Crystals of space group Pmmn: lattice parameter a and density

The values in this table are calculated lattice parameter a and density for 7 crystals of space group Pmmn, obtained with PW91 as implemented in SIESTA. The mean atomic mass is taken from the formula rather than from the calculations.

| crystal | mean atomic mass (u) | a (Å) | density (g/cm³) |
|---|---|---|---|
| Ni3Mo | 68.01 | 4.22 | 9.5 |
| NbNi3 | 67.25 | 4.25 | 9.0 |
| HfNbO4 | 55.90 | 3.58 | 8.4 |
| ZrHfO4 | 55.62 | 3.61 | 8.1 |
| NiSi | 43.39 | 3.04 | 6.2 |
| NaCd | 67.70 | 3.22 | 4.4 |
| NaMg | 23.65 | 3.31 | 1.4 |

Crystals with a higher density mostly have a larger lattice parameter a as well. The tendency does not hold for NiSi and NaMg. Although the density of NiSi, 6.2 g/cm³, is higher than that of NaMg, 1.4 g/cm³, its lattice parameter a of 3.04 Å is smaller than the 3.31 Å of NaMg.